The values in this table are calculated mean nearest-neighbour distance and band gap for 6 crystals that contain scandium, obtained with optB88-vdW as implemented in CP2K. Unlike the other columns, the mean atomic mass follows directly from each formula.

| crystal | structure | mean nearest-neighbour distance (Å) | mean atomic mass (u) | band gap (eV) |
|---|---|---|---|---|
| ScAu | CsCl type | 2.9346 | 121.0 | 0.00 |
| ScPd3 | Cu3Au type | 2.8312 | 91.1 | 0.00 |
| LaSc3As4 | Pm-3m | 2.8624 | 71.7 | 0.00 |
| KScI2N2 | P4/mbm | 2.3300 | 61.0 | 0.00 |
| NaScI2N2 | P4/mbm | 2.2969 | 58.3 | 0.00 |
| ScN | rock salt | 2.2517 | 29.5 | 0.00 |

Crystals with a larger mean nearest-neighbour distance mostly have a higher mean atomic mass as well. Compare LaSc3As4 and ScPd3: the mean nearest-neighbour distance is 2.8624 Å for LaSc3As4 and 2.8312 Å for ScPd3, while the mean atomic mass is 71.7 u and 91.1 u. So the crystal with the larger mean nearest-neighbour distance here has the lower mean atomic mass. The largest mean nearest-neighbour distance in the table belongs to ScAu, at 2.9346 Å, and the smallest to ScN, at 2.2517 Å.